## Computed substitution energy and gap between filled and empty levels of sodium-doped crystals that contain oxygen

For 12 sodium-doped crystals that contain oxygen, PBE calculations in VASP 6.6.1 yield the substitution energy and gap between filled and empty levels shown in the table.

| crystal | crystal structure | defect | substitution energy (eV) | gap between filled and empty levels (eV) |
|---|---|---|---|---|
| SrTi2PbO6 | P4mm | Na-doped, cell of 40 atoms | 4.2 | 0.0 |
| MgAlGaO4 | Imma | Na-doped, cell of 28 atoms | 4.6 | 0.0 |
| LiNbO3 | R3c | Na-doped, cell of 40 atoms | 0.7 | 3.5 |
| LiCuO | I4/mmm | Na-doped, cell of 36 atoms | 1.0 | 1.5 |
| BaSrTi2O6 | P4mm | Na-doped, cell of 40 atoms | 4.4 | 0.0 |
| AlGaCu2O4 | P-3m1 | Na-doped, cell of 32 atoms | -0.9 | 1.1 |
| SrCaTi2O6 | I-42m | Na-doped, cell of 40 atoms | 4.4 | 0.0 |
| Li2HfWO6 | R3 | Na-doped, cell of 40 atoms | 0.8 | 2.9 |
| KCaCO3F | P-6m2 | Na-doped, cell of 28 atoms | 0.4 | 4.3 |
| Li16Nb2N8O | R-3 | Na-doped, cell of 27 atoms | 1.5 | 3.3 |
| Li2TaNbO6 | R3 | Na-doped, cell of 40 atoms | 0.7 | 3.4 |
| Mg2Al3GaO8 | C2/m | Na-doped, cell of 28 atoms | 4.9 | 0.0 |

Averaged over the 3 crystals that contain niobium, the gap between filled and empty levels is 3.4 eV. The other crystals average 1.1 eV. In general, where the gap between filled and empty levels is larger, the substitution energy is lower. Compare Na-doped Li16Nb2N8O and Na-doped AlGaCu2O4. The gap between filled and empty levels of Na-doped Li16Nb2N8O is larger, 3.3 eV against 1.1 eV, yet its substitution energy of 1.5 eV is higher than the -0.9 eV of Na-doped AlGaCu2O4. We treat the defects as neutral and take their energies for atoms exchanged with the pure elements.